Calculated distance to the site's neighbours, substitution energy and change in volume per atom of tin-doped crystals that contain oxygen

The table lists the distance to the site's neighbours, substitution energy and change in volume per atom of 17 tin-doped crystals that contain oxygen, as calculated with MACE-MPA-0 in MACE.

| crystal | crystal structure | defect | mean distance to neighbours (Å) | substitution energy (eV) | change in volume (%) |
|---|---|---|---|---|---|
| RuBiO3 | R3c | Sn-doped, cell of 30 atoms | 2.2001 | 0.041 | -1.09 |
| GaInCu2O4 | P-3m1 | Sn-doped, cell of 32 atoms | 2.1445 | 0.716 | 1.95 |
| Sc2Si2O7 | C2/m | Sn-doped, cell of 55 atoms | 2.1285 | 5.759 | -0.13 |
| In2O3 | Ia-3 | Sn-doped, cell of 40 atoms | 2.1268 | -0.101 | -0.48 |
| ScIn3O6 | R3 | Sn-doped, cell of 40 atoms | 2.1255 | 4.704 | 0.17 |
| ScGa2InO6 | R3 | Sn-doped, cell of 40 atoms | 2.1188 | -0.027 | -0.02 |
| La2ScInO6 | P2_1/c | Sn-doped, cell of 40 atoms | 2.1066 | 0.170 | -0.65 |
| AlGaO3 | R-3 | Sn-doped, cell of 40 atoms | 2.0891 | 1.676 | 2.16 |
| Al3GaO6 | R3 | Sn-doped, cell of 40 atoms | 2.0890 | 2.257 | 2.20 |
| AlGaAg2O4 | P-3m1 | Sn-doped, cell of 32 atoms | 2.0769 | 1.178 | 2.36 |
| AlAgO2 | P6_3/mmc | Sn-doped, cell of 32 atoms | 2.0721 | 4.274 | 3.85 |
| TiAl2O5 | Cmcm | Sn-doped, cell of 48 atoms | 2.0675 | 4.215 | 2.26 |
| ZrO2 | P4_2/nmc | Sn-doped, cell of 48 atoms | 2.0469 | 5.294 | 0.74 |
| LaAlO3 | I4/mcm | Sn-doped, cell of 40 atoms | 2.0331 | 5.286 | 2.71 |
| SrSiO3 | cubic perovskite | Sn-doped, cell of 40 atoms | 2.0217 | 3.083 | 4.59 |
| SiGeO4 | I4_1md | Sn-doped, cell of 36 atoms | 2.0122 | 0.985 | 2.72 |
| Ba3Nb2O8 | R-3m | Sn-doped, cell of 26 atoms | 1.9695 | 5.685 | 0.16 |

The table shows a tendency for the distance to the site's neighbours to be smaller in crystals whose change in volume per atom is larger. One exception concerns Sn-doped AlGaAg2O4 and Sn-doped Ba3Nb2O8. The change in volume per atom is larger for Sn-doped AlGaAg2O4 (2.36 %) than for Sn-doped Ba3Nb2O8 (0.16 %), while the distance to the site's neighbours of Sn-doped AlGaAg2O4, at 2.0769 Å, is larger than that of Sn-doped Ba3Nb2O8, at 1.9695 Å. Of all crystals listed, Sn-doped SrSiO3 has the largest change in volume per atom (4.59 %), while Sn-doped RuBiO3 has the smallest (-1.09 %).

All defects considered are neutral. Their energies are given for atoms exchanged with the pure elements.